This table holds calculated band gaps for 17 crystals that contain aluminium. The calculations used PBEsol+D3(BJ) and were run in VASP. The geometries come from a prior relaxation carried out with PBE. I did not calculate the mean atomic mass. It comes directly from the chemical formula.

| crystal | structure | mean atomic mass (u) | band gap (eV) |
|---|---|---|---|
| AlB3N4 | P-43m | 14.43 | 3.43 |
| Al3BN4 | P-43m | 18.47 | 3.23 |
| AlN | zinc blende | 20.49 | 3.18 |
| AlBN2 | P-4m2 | 16.45 | 2.91 |
| GaAlN2 | P3m1 | 31.18 | 2.39 |
| Zn2Al3InO8 | Cm | 32.47 | 2.02 |
| Al6SbAs4P | Cm | 51.19 | 1.18 |
| Al2InN3 | P3m1 | 35.13 | 1.06 |
| Al2CS | R3m | 24.51 | 0.82 |
| Al2Ga3As5 | Imm2 | 63.77 | 0.66 |
| SrAl4 | I4/mmm | 39.11 | 0.00 |
| Al4Cu11Ag | P-4m2 | 57.18 | 0.00 |
| AlAg | P2/m | 67.43 | 0.00 |
| SrAl2Ga2 | I4/mmm | 56.21 | 0.00 |
| SrAlGa3 | I-4m2 | 64.75 | 0.00 |
| SrAl3Ga | I-4m2 | 47.66 | 0.00 |
| Al2InP2N | P3m1 | 40.79 | 0.00 |

Crystals that contain boron (3 of them) average 3.19 eV in band gap, while the others average 0.81 eV. Where the band gap is larger, the mean atomic mass is mostly lower.

Against this trend, Al2Ga3As5 has a mean atomic mass of 63.77 u, which is higher than the 39.11 u of SrAl4, although its band gap of 0.66 eV is larger than the 0.00 eV of SrAl4. Comparing Zn2Al3InO8 with Al2CS gives another exception, since for Zn2Al3InO8 a larger band gap (2.02 eV against 0.82 eV) comes together with a mean atomic mass that is higher (32.47 u against 24.51 u).